### Computed formation energy, volume per atom and density across crystals that contain nickel

For 14 crystals that contain nickel, we calculated the formation energy, volume per atom and density using PBE as implemented in VASP, and the results are collected here. The mean atomic mass comes from the formula alone and needs no calculation.

| crystal | structure | mean atomic mass (u) | formation energy (eV/atom) | volume per atom (Å³) | density (g/cm³) |
|---|---|---|---|---|---|
| CoNiRu2 | P4/mmm | 79.94 | 0.297 | 12.49 | 10.63 |
| Ni6Pb2B | P-62m | 86.37 | 0.051 | 13.68 | 10.49 |
| NiSi | rock salt | 43.39 | 0.015 | 13.32 | 5.41 |
| VCo2Ni2Mo | C2 | 63.69 | −0.087 | 11.79 | 8.97 |
| Ni2Si5 | P4/mmm | 36.83 | −0.103 | 13.87 | 4.41 |
| AlNi6Bi | Pmm2 | 73.52 | −0.114 | 12.73 | 9.59 |
| Mg2Ni3B | R-3m | 39.25 | −0.218 | 11.84 | 5.51 |
| Al2Ni3Sb2 | Cm | 67.65 | −0.336 | 16.25 | 6.91 |
| NiPdGe2 | Pmn2_1 | 77.59 | −0.339 | 15.25 | 8.45 |
| Ni3RuSi8 | Cmmm | 41.82 | −0.358 | 13.84 | 5.02 |
| MgNi4S8 | R-3m | 39.66 | −0.366 | 18.10 | 3.64 |
| ScNi2 | cubic Laves | 54.11 | −0.519 | 13.78 | 6.52 |
| ZrHfTiNi3Sn3 | Cm | 94.42 | −0.610 | 18.69 | 8.39 |
| Sc2Ni3S2 | R-3m | 47.16 | −0.766 | 15.24 | 5.14 |

ZrHfTiNi3Sn3 shows the largest volume per atom in the table, at 18.69 Å³, while VCo2Ni2Mo shows the smallest, at 11.79 Å³. The volume per atom and the formation energy broadly move in opposite directions: where the volume per atom is larger, the formation energy is mostly lower. Ni6Pb2B and Mg2Ni3B go against this trend: Ni6Pb2B has the larger volume per atom of the two (13.68 Å³ against 11.84 Å³), yet its formation energy is higher (0.051 eV/atom against −0.218 eV/atom).